## Crystals of space group I-4m2 compared by Fermi velocity and density of states near the Fermi level

We calculate the Fermi velocity and density of states near the Fermi level of 12 crystals of space group I-4m2. We use PBE and run the calculations in GPAW. The table below shows the results. The crystal structures come from an earlier relaxation with PBEsol. We list the mean atomic mass for comparison. It comes from the formula, not from the calculations.

```json
[
  {"crystal": "MnFeNi2", "mean Fermi velocity (×10⁵ m/s)": 2.44, "DOS within 0.2 eV of the Fermi level (states/eV per atom)": 0.93, "mean atomic mass (u)": 57.04},
  {"crystal": "Fe2CoNi", "mean Fermi velocity (×10⁵ m/s)": 2.88, "DOS within 0.2 eV of the Fermi level (states/eV per atom)": 0.85, "mean atomic mass (u)": 57.33},
  {"crystal": "NbAl2Ni", "mean Fermi velocity (×10⁵ m/s)": 2.96, "DOS within 0.2 eV of the Fermi level (states/eV per atom)": 0.85, "mean atomic mass (u)": 51.39},
  {"crystal": "NbRuGe2", "mean Fermi velocity (×10⁵ m/s)": 3.99, "DOS within 0.2 eV of the Fermi level (states/eV per atom)": 0.75, "mean atomic mass (u)": 84.81},
  {"crystal": "NbAl2Ru", "mean Fermi velocity (×10⁵ m/s)": 3.74, "DOS within 0.2 eV of the Fermi level (states/eV per atom)": 0.53, "mean atomic mass (u)": 61.98},
  {"crystal": "TaSi", "mean Fermi velocity (×10⁵ m/s)": 6.44, "DOS within 0.2 eV of the Fermi level (states/eV per atom)": 0.50, "mean atomic mass (u)": 104.52},
  {"crystal": "InSi", "mean Fermi velocity (×10⁵ m/s)": 10.31, "DOS within 0.2 eV of the Fermi level (states/eV per atom)": 0.47, "mean atomic mass (u)": 71.45},
  {"crystal": "SiSn", "mean Fermi velocity (×10⁵ m/s)": 12.53, "DOS within 0.2 eV of the Fermi level (states/eV per atom)": 0.40, "mean atomic mass (u)": 73.40},
  {"crystal": "AlSb", "mean Fermi velocity (×10⁵ m/s)": 11.65, "DOS within 0.2 eV of the Fermi level (states/eV per atom)": 0.39, "mean atomic mass (u)": 74.37},
  {"crystal": "HgTe", "mean Fermi velocity (×10⁵ m/s)": 11.17, "DOS within 0.2 eV of the Fermi level (states/eV per atom)": 0.39, "mean atomic mass (u)": 164.09},
  {"crystal": "SiGe", "mean Fermi velocity (×10⁵ m/s)": 13.34, "DOS within 0.2 eV of the Fermi level (states/eV per atom)": 0.36, "mean atomic mass (u)": 50.36},
  {"crystal": "CdTe", "mean Fermi velocity (×10⁵ m/s)": 10.58, "DOS within 0.2 eV of the Fermi level (states/eV per atom)": 0.34, "mean atomic mass (u)": 120.00}
]
```

The table shows a trend. The density of states near the Fermi level is usually lower in crystals whose Fermi velocity is higher. CdTe has a Fermi velocity of 10.58 ×10⁵ m/s and a density of states near the Fermi level of 0.34 states/eV per atom. SiSn has a higher Fermi velocity, 12.53 ×10⁵ m/s. Its density of states near the Fermi level, 0.40 states/eV per atom, is nonetheless higher. This pair goes against the trend.

SiGe has the highest Fermi velocity in the table, at 13.34 ×10⁵ m/s. MnFeNi2 has the lowest, at 2.44 ×10⁵ m/s. The mean Fermi velocity is 2.76 ×10⁵ m/s for the 3 crystals that contain nickel and 9.31 ×10⁵ m/s for all others.